# Calculated Poisson's ratio, volume per atom and longitudinal speed of sound for crystals of three elements

Here we look at 10 crystals of three elements. For each one, the table gives the Poisson's ratio, volume per atom and longitudinal speed of sound as calculated with MACE-MPA-0 using MACE 0.3.16.

```
crystal   structure  Poisson's ratio  volume per atom (Å³)  longitudinal speed of sound (km/s)
HfP2S6         Fdd2             0.30                 28.50                               2.379
Sn3Te2S       P-3m1             0.29                 30.01                               3.419
CoAuSn2       P-3m1             0.32                 19.83                               3.811
SrMgTe2      P4/mmm             0.24                 33.05                               3.859
Ga2SbP        P-4m2             0.27                 24.96                               4.609
HfTaSi         Ima2             0.29                 17.36                               5.033
Ni2CuIr      I4/mmm             0.31                 12.18                               5.201
Fe3PdN        Pm-3m             0.29                 11.29                               5.295
Al2TeC        I-42d             0.28                 18.76                               5.705
Fe3Ni8Pt       Pmmm             0.29                 11.64                               5.959
```

One trend stands out: when the longitudinal speed of sound is higher, the volume per atom is in most cases smaller. Looking closely, SrMgTe2 and HfP2S6 do not fit the pattern. The longitudinal speed of sound is 3.859 km/s for SrMgTe2 and 2.379 km/s for HfP2S6, while the volume per atom is 33.05 Å³ for SrMgTe2 and 28.50 Å³ for HfP2S6, so the volume per atom of SrMgTe2 is larger. The highest longitudinal speed of sound belongs to Fe3Ni8Pt, at 5.959 km/s. At the other end sits HfP2S6, whose longitudinal speed of sound of 2.379 km/s is the lowest in the table. Two crystals, CoAuSn2 and SrMgTe2, have nearly equal longitudinal speed of sound (3.811 km/s, 3.859 km/s). Their volume per atom, on the other hand, is clearly different: 19.83 Å³ compared with 33.05 Å³.